## Computed minimum direct gaps for crystals of three elements

Calculated with PBE+D3(BJ) in VASP 6.6.1, the minimum direct gaps of 10 crystals of three elements are summarized in the following table. The crystal structures used here had previously been relaxed with PBE. From the formula alone, the mean atomic mass is fixed, so it is not a computed result.

```
crystal            minimum direct gap (eV)  mean atomic mass (u)
LiAlO2 (P4_12_12)                      4.7                 16.48
Si2GeO6 (C222)                         4.5                 24.98
SiGeO4 (P2_1)                          3.8                 27.45
K2SnCl6 (P4/mnc)                       2.7                 45.51
SiGeO4 (P2_1/c)                        2.7                 27.45
Si4SnC5 (P3m1)                         2.2                 29.11
Si4GeC5 (Cm)                           2.0                 24.50
LiAg3Cl4 (C2/m)                        1.5                 59.04
AlBiO4 (P3_221)                        1.3                 49.99
AlBAs2 (R3m)                           0.4                 46.91
```

With few exceptions, the mean atomic mass is lower where the minimum direct gap is larger. One departure from this trend involves SiGeO4 (P2_1) and Si4GeC5: although the minimum direct gap of SiGeO4 (P2_1) is larger (3.8 eV versus 2.0 eV), its mean atomic mass, 27.45 u, is higher than that of Si4GeC5, 24.50 u. Separating the 5 crystals that contain oxygen from the rest gives mean minimum direct gaps of 3.4 eV and 1.8 eV, respectively. Among the crystals listed, the largest minimum direct gap is found for LiAlO2, at 4.7 eV, while AlBAs2 has the smallest, at 0.4 eV.